Crystals of three elements, Fermi velocity, formation energy and density of states near the Fermi level

The numbers in this table are calculated, not measured: Fermi velocity, formation energy and density of states near the Fermi level for 12 crystals of three elements, from PBE+D3(BJ) runs in VASP. The mean atomic mass doesn't depend on the calculations at all. It follows from the formula.

| crystal | mean Fermi velocity (×10⁵ m/s) | formation energy (eV/atom) | DOS within 0.2 eV of the Fermi level (states/eV per atom) | mean atomic mass (u) |
|---|---|---|---|---|
| TaSbI (P3m1) | 4.127 | −0.019 | 0.7 | 143 |
| PtTeS (P3m1) | 4.923 | −0.394 | 0.3 | 118 |
| NbSbI (P3m1) | 3.414 | −0.172 | 0.9 | 114 |
| LaZrBr2 (R3m) | 1.004 | −1.103 | 1.1 | 97 |
| SnPI (P3m1) | 4.172 | −0.162 | 0.2 | 92 |
| KAlTe2 (Amm2) | 5.975 | −0.461 | 0.4 | 80 |
| TiTeS (P3m1) | 3.271 | −1.078 | 0.4 | 69 |
| MoPBr (R3m) | 3.162 | −0.314 | 0.2 | 69 |
| ZrSeS (R3m) | 1.875 | −1.344 | 0.2 | 67 |
| TaPC2 (R3m) | 2.480 | 0.333 | 0.7 | 59 |
| InPN2 (P3m1) | 4.839 | 0.274 | 0.2 | 43 |
| GaCuO2 (P4mm) | 5.218 | −0.745 | 0.4 | 41 |

In this table, Fermi velocity and density of states near the Fermi level don't show any clear relation. The Fermi velocity of TaSbI (4.127 ×10⁵ m/s) is almost that of SnPI (4.172 ×10⁵ m/s), while the density of states near the Fermi level is 0.7 states/eV per atom for TaSbI and 0.2 states/eV per atom for SnPI. The Fermi velocity of KAlTe2 is highest in the table at 5.975 ×10⁵ m/s, while that of LaZrBr2 is lowest at 1.004 ×10⁵ m/s.